Summary of computed density and mean nearest-neighbour distance for crystals of space group C2/m

The table lists the density and mean nearest-neighbour distance of 16 crystals of space group C2/m, calculated with SevenNet-0 in SevenNet 0.13.0. The mean atomic mass in the table was obtained from the chemical formula and was not a result of the calculations.

```json
[
  {"crystal": "AgPS3", "density (g/cm³)": 3.2, "mean nearest-neighbour distance (Å)": 2.16, "mean atomic mass (u)": 47},
  {"crystal": "Li5SbO5", "density (g/cm³)": 3.5, "mean nearest-neighbour distance (Å)": 2.00, "mean atomic mass (u)": 21},
  {"crystal": "YScSi2O7", "density (g/cm³)": 3.6, "mean nearest-neighbour distance (Å)": 1.74, "mean atomic mass (u)": 27},
  {"crystal": "LiCuO2", "density (g/cm³)": 4.4, "mean nearest-neighbour distance (Å)": 1.92, "mean atomic mass (u)": 26},
  {"crystal": "Mg5CdO6", "density (g/cm³)": 4.4, "mean nearest-neighbour distance (Å)": 2.13, "mean atomic mass (u)": 27},
  {"crystal": "Y2Ge2O7", "density (g/cm³)": 4.5, "mean nearest-neighbour distance (Å)": 1.86, "mean atomic mass (u)": 40},
  {"crystal": "Y4SiO8", "density (g/cm³)": 4.6, "mean nearest-neighbour distance (Å)": 2.04, "mean atomic mass (u)": 39},
  {"crystal": "Sc3GaN4", "density (g/cm³)": 4.9, "mean nearest-neighbour distance (Å)": 2.18, "mean atomic mass (u)": 33},
  {"crystal": "ZrSi2GeO8", "density (g/cm³)": 5.0, "mean nearest-neighbour distance (Å)": 1.84, "mean atomic mass (u)": 29},
  {"crystal": "Ti5Cr2N7", "density (g/cm³)": 5.6, "mean nearest-neighbour distance (Å)": 2.04, "mean atomic mass (u)": 32},
  {"crystal": "Ti3CrN4", "density (g/cm³)": 5.6, "mean nearest-neighbour distance (Å)": 2.09, "mean atomic mass (u)": 31},
  {"crystal": "ZnGa4CdO8", "density (g/cm³)": 6.1, "mean nearest-neighbour distance (Å)": 1.96, "mean atomic mass (u)": 42},
  {"crystal": "LaHfFe4Si4", "density (g/cm³)": 7.4, "mean nearest-neighbour distance (Å)": 2.39, "mean atomic mass (u)": 65},
  {"crystal": "Ga4Ni3", "density (g/cm³)": 7.4, "mean nearest-neighbour distance (Å)": 2.42, "mean atomic mass (u)": 65},
  {"crystal": "Ni3Sn4", "density (g/cm³)": 8.4, "mean nearest-neighbour distance (Å)": 2.62, "mean atomic mass (u)": 93},
  {"crystal": "CrMo5N6", "density (g/cm³)": 8.5, "mean nearest-neighbour distance (Å)": 2.13, "mean atomic mass (u)": 51}
]
```

Of the crystals in the table, Ni3Sn4 had the largest mean nearest-neighbour distance (2.62 Å) and YScSi2O7 the smallest mean nearest-neighbour distance (1.74 Å). The mean atomic mass tended to be higher where the mean nearest-neighbour distance was larger, with some exceptions. An exception was Mg5CdO6, whose mean nearest-neighbour distance of 2.13 Å exceeded the 1.86 Å of Y2Ge2O7, while its mean atomic mass of 27 u was lower than the 40 u of Y2Ge2O7. Li5SbO5 and ZrSi2GeO8 also ran counter to the tendency, in that Li5SbO5 had a larger mean nearest-neighbour distance than ZrSi2GeO8 (2.00 Å and 1.84 Å, respectively) but a mean atomic mass that was lower (21 u compared with 29 u). These results do not indicate whether every crystal can be made. Some of the structures exist only as theoretical proposals.